Calculated values of change in volume per atom and distance to the site's neighbours: point defects in crystals that contain niobium

The table lists the change in volume per atom and distance to the site's neighbours of 10 point defects in crystals that contain niobium, calculated with PBEsol in GPAW.

```
crystal,crystal structure,defect,change in volume (%),mean distance to neighbours (Å)
Nb3C2I,P-3m1,16.7% W,-1.83,2.116
ZrNbC2,R-3m,"Mn-doped, cell of 28 atoms",-1.23,2.189
TaNb2N3,R32,"C-doped, −1% biaxial strain in the (0001) plane, cell of 24 atoms",-0.02,2.204
NbN,Amm2,"25% Ta, −1.2% biaxial strain in the (10-10) plane",0.02,2.205
HfNbC2,P4/mmm,"Ta-doped, cell of 32 atoms",-0.73,2.226
Nb4AlRuC2,P-3m1,25% B,0.85,2.226
TaNbB2,Amm2,25% Cl,9.30,2.391
NbMoB4,P6/mmm,"Ta-doped, cell of 24 atoms",0.00,2.411
TaNb2MoAs8,Cm,12.5% Al,0.24,2.808
NbMo2,CdI2 type,"25% Sn, +2.4% biaxial strain in the (0001) plane",1.11,2.829
```

The distance to the site's neighbours is largest for NbMo2 with 25% Sn, at 2.829 Å, and smallest for Nb3C2I with 16.7% W, at 2.116 Å. Crystals with a larger change in volume per atom generally have a larger distance to the site's neighbours as well, though not without exception. Nb4AlRuC2 with 25% B does not follow this pattern: its change in volume per atom is larger than that of Ta-doped NbMoB4 (0.85 % against 0.00 %), yet its distance to the site's neighbours is smaller (2.226 Å against 2.411 Å). Likewise, TaNbB2 with 25% Cl has a larger change in volume per atom than TaNb2MoAs8 with 12.5% Al (9.30 % and 0.24 % respectively), although its distance to the site's neighbours, 2.391 Å, is smaller than the 2.808 Å found for TaNb2MoAs8 with 12.5% Al. The 3 crystals that contain molybdenum have a mean distance to the site's neighbours of 2.683 Å. For the remainder the mean is 2.222 Å.